# Calculated shear modulus, maximum zone-centre phonon frequency without LO shift and elastic constant C13 for crystals of space group I-4m2

For 11 crystals of space group I-4m2, the shear modulus, maximum zone-centre phonon frequency without LO shift and elastic constant C13 were calculated with MACE-MPA-0 using MACE, and the results are given below.

| crystal | shear modulus (GPa) | max. phonon at Γ, no LO shift (cm⁻¹) | C13 (GPa) |
|---|---|---|---|
| MnMoB2 | 185 | 722.91 | 194.8 |
| ErFeNiSi2 | 76 | 365.29 | 102.7 |
| TaNbGa2O8 | 73 | 894.53 | 129.0 |
| HfCoPdSi2 | 71 | 492.16 | 156.8 |
| LuCoCuP2 | 67 | 358.80 | 107.0 |
| Al4GaP5 | 44 | 455.60 | 74.8 |
| ErCoAgB2 | 27 | 519.59 | 95.0 |
| Zn4HgS5 | 27 | 299.88 | 56.0 |
| GaIn2SbAs2 | 21 | 215.48 | 41.1 |
| MgHg4S5 | 16 | 307.68 | 43.6 |
| ZnNiPCl | 11 | 351.00 | 51.2 |

The elastic constant C13 and the maximum zone-centre phonon frequency without LO shift tend to rise together: a higher elastic constant C13 usually goes with a higher maximum zone-centre phonon frequency without LO shift. The tendency does not hold for LuCoCuP2 and Al4GaP5. Although the elastic constant C13 of LuCoCuP2 is higher (107.0 GPa against 74.8 GPa), its maximum zone-centre phonon frequency without LO shift is lower (358.80 cm⁻¹ against 455.60 cm⁻¹).